Below are the defect formation energy, outward shift of the neighbours, maximum shift of a host atom and density of states near the Fermi level of 12 point defects in crystals that contain oxygen. These were computed, not measured. We used LDA as run in VASP.

| crystal | crystal structure | defect | defect formation energy (eV) | mean outward shift of neighbours (Å) | max. shift of a host atom (Å) | DOS within 0.4 eV of the Fermi level (states/eV per atom) |
|---|---|---|---|---|---|---|
| PbGeO3 | cubic perovskite | Ge-on-Pb antisite, cell of 40 atoms | 0.7 | -0.014 | 0.2 | 0.03 |
| LiInO | Cmmm | In vacancy, −0.8% biaxial strain in the (110) plane, cell of 23 atoms | 0.9 | 0.342 | 0.9 | 0.13 |
| Bi2TeO2 | I4/mmm | Bi-on-Te antisite, cell of 25 atoms | 1.5 | -0.006 | 0.0 | 0.16 |
| ReWO6 | P4/mmm | O vacancy (next to 1 Re and 1 W), cell of 31 atoms | 4.4 | 0.087 | 0.2 | 0.25 |
| CuSnO2 | Pm | Sn vacancy (site 2 of 3), cell of 23 atoms | 2.5 | 0.237 | 1.3 | 0.31 |
| HfTi2N2O | I4mm | Ti vacancy (next to 5 N and 1 O), cell of 29 atoms | 2.0 | 0.061 | 0.1 | 0.36 |
| MgCuO2 | I4_1/amd | Mg vacancy, cell of 31 atoms | 6.7 | 0.176 | 0.4 | 0.47 |
| InFeO3 | P6_3/mmc | O vacancy (3-fold site), cell of 29 atoms | 3.3 | 0.220 | 0.2 | 0.51 |
| Hf2TiWO8 | Cmmm | O vacancy (next to 2 Hf and 1 Ti), cell of 23 atoms | 7.2 | -0.040 | 0.1 | 0.54 |
| ZnCuO2 | P3m1 | O vacancy (next to 3 Cu and 1 Zn), cell of 35 atoms | 2.4 | 0.471 | 0.8 | 0.55 |
| SrRuO3 | Cmcm | O vacancy (4-fold site), cell of 29 atoms | 4.7 | 0.074 | 0.1 | 0.64 |
| VO2 | P4_2/mnm | O vacancy, cell of 23 atoms | 4.4 | 0.323 | 0.4 | 0.65 |

A higher density of states near the Fermi level generally went with a higher defect formation energy. This was a tendency, not a strict rule. The tendency failed for the O vacancy in ZnCuO2 and the O vacancy in ReWO6. The O vacancy in ZnCuO2 had a higher density of states near the Fermi level (0.55 states/eV per atom against 0.25 states/eV per atom). But its defect formation energy of 2.4 eV was lower than the 4.4 eV of the O vacancy in ReWO6. A similar density of states near the Fermi level did not mean a similar defect formation energy. The O vacancy in Hf2TiWO8 and the O vacancy in ZnCuO2 had density of states near the Fermi level values of 0.54 states/eV per atom and 0.55 states/eV per atom, but defect formation energy values of 7.2 eV and 2.4 eV.

All defects were neutral. Atoms were exchanged with the pure elements to get the energies.